The table lists density of states near the Fermi level and mean nearest-neighbour distance for 17 films with (010) faces that contain germanium. All values were calculated with PBE in VASP 6.6.1.

```
crystal         crystal structure                     film  DOS within 0.2 eV of the Fermi level (states/eV per atom)  mean nearest-neighbour distance (Å)
Ti2SiGe(010)                 C2/m                    3.7 Å                                                       1.63                                 2.63
Ni3PdSiGe(010)             P2_1/m                    3.8 Å                                                       0.98                                 2.33
TiMoGe2(010)                P-6m2                    9.1 Å                                                       0.87                                 2.59
VW2Si4Ge2(010)               Fmmm                    8.0 Å                                                       0.67                                 2.54
NiPtSiGe(010)              P2_1/m                    7.2 Å                                                       0.56                                 2.33
Pt2Ge3Pb(010)                   –  12 Å, Pb at the surface                                                       0.54                                 2.56
Ti5Si8Ge2(010)                  –  10 Å, Ge at the surface                                                       0.52                                 2.53
Ni2SiGe(010)               Pmc2_1                   11.5 Å                                                       0.51                                 2.31
NiPdGe2(010)               P2_1/m                    7.1 Å                                                       0.49                                 2.38
NiPdSiGe(010)              Pmn2_1                   17.2 Å                                                       0.42                                 2.39
NiGe(010)                       –  10 Å, Ni at the surface                                                       0.41                                 2.38
Pd2SiGe(010)               Pmc2_1                   18.8 Å                                                       0.40                                 2.47
CoNiGe2(010)               Pmc2_1                   17.9 Å                                                       0.39                                 2.34
Ni2PtGe3(010)                   –  10 Å, Pt at the surface                                                       0.35                                 2.40
NiPdGe(010)                  Amm2                   22.2 Å                                                       0.34                                 2.41
ZnAuGe2(010)               Pmn2_1                   13.0 Å                                                       0.33                                 2.64
Cu2GeSe3(010)                Imm2                    5.9 Å                                                       0.25                                 2.37
```

In this table, density of states near the Fermi level and mean nearest-neighbour distance show no clear relation.